Comparison of maximum zone-centre phonon frequency without LO shift, Young's modulus, mean nearest-neighbour distance and bulk modulus across crystals of space group Pmm2

Calculations with MACE-MPA-0+D3(BJ) in MACE 0.3.16 were carried out for 14 crystals of space group Pmm2, and the resulting maximum zone-centre phonon frequency without LO shift, Young's modulus, mean nearest-neighbour distance and bulk modulus are tabulated below.

```
crystal     max. phonon at Γ, no LO shift (cm⁻¹)  Young's modulus (GPa)  mean nearest-neighbour distance (Å)  bulk modulus (GPa)
GaB3PN3                                   1100.2                 101.07                                 1.54               99.46
Ca2ScNbO6                                  786.2                 125.36                                 2.03              105.87
KLaHf2O6                                   782.2                 212.86                                 2.19              153.87
SrZr2PbO6                                  741.8                 148.48                                 2.17              137.53
BaHf2PbO6                                  730.2                 214.80                                 2.20              160.82
SrSn2PbO6                                  724.9                 193.17                                 2.16              128.42
MgSn5O6                                    596.5                  49.81                                 2.15               51.47
Ti2BrN2Cl                                  587.9                  77.69                                 2.17               45.87
TaNb3N4                                    546.3                 445.43                                 2.21              390.26
ZnSn3O4                                    529.5                  44.64                                 2.12               41.76
WMo3S8                                     484.5                 107.45                                 2.41               73.74
SrHgPBr                                    315.1                  40.14                                 2.76               31.06
MgZnI2Br2                                  304.0                  20.79                                 2.55               14.69
Al2GaInSb4                                 296.6                  60.73                                 2.67               54.48
```

Crystals with a higher Young's modulus are generally found to have a higher bulk modulus as well, although the trend is not followed in every case. The trend does not hold for SrSn2PbO6 and SrZr2PbO6: although SrSn2PbO6 has the higher Young's modulus of the two (193.17 GPa against 148.48 GPa), its bulk modulus of 128.42 GPa is lower than the 137.53 GPa of SrZr2PbO6. If the crystals that contain bromine are taken separately, 3 in number, their mean Young's modulus is found to be 46.21 GPa, compared with 154.89 GPa for the remainder.